The following table contains calculated values of the formation energy and mean nearest-neighbour distance for 14 crystals that contain mercury. The calculations were carried out in SIESTA with PBE. The mean atomic mass is determined by the formula alone and does not come from the calculations.

```
crystal    structure  mean atomic mass (u)  formation energy (eV/atom)  mean nearest-neighbour distance (Å)
Hg7Mo          Fm-3m                   188                      0.0104                                3.033
CdHgW2O8          P2                    67                     -1.7815                                1.928
HgPb4SeS4         Cm                   124                     -0.5462                                2.785
CdHgIr2O6       Amm2                    79                     -0.8270                                2.090
HgSn2Se3       P-3m1                   112                     -0.2728                                2.880
Hg3Te2S        I-4m2                   148                     -0.2343                                2.755
Ta2CuHgO6        R32                    72                     -1.9226                                2.082
CaHgF3           R3c                    60                     -2.7235                                2.336
ZnHg2Te2S       P3m1                   126                     -0.2424                                2.701
NaHgP         P6_3mc                    85                     -0.3918                                2.640
HgPt2Se3       P-3m1                   138                     -0.3551                                2.573
Hg2PbP2         Cmcm                   134                     -0.0554                                2.577
Ni2HgPb        P-6m2                   131                      0.0748                                2.668
Ni2HgSe3       P-3m1                    92                     -0.2488                                2.440
```

Crystals with a higher mean atomic mass mostly have a larger mean nearest-neighbour distance as well. This does not hold for HgPt2Se3 and HgSn2Se3. The mean atomic mass of HgPt2Se3 is higher (138 u against 112 u), but its mean nearest-neighbour distance is smaller (2.573 Å against 2.880 Å). The smallest mean nearest-neighbour distance is obtained for CdHgW2O8, with 1.928 Å, and the largest for Hg7Mo, with 3.033 Å.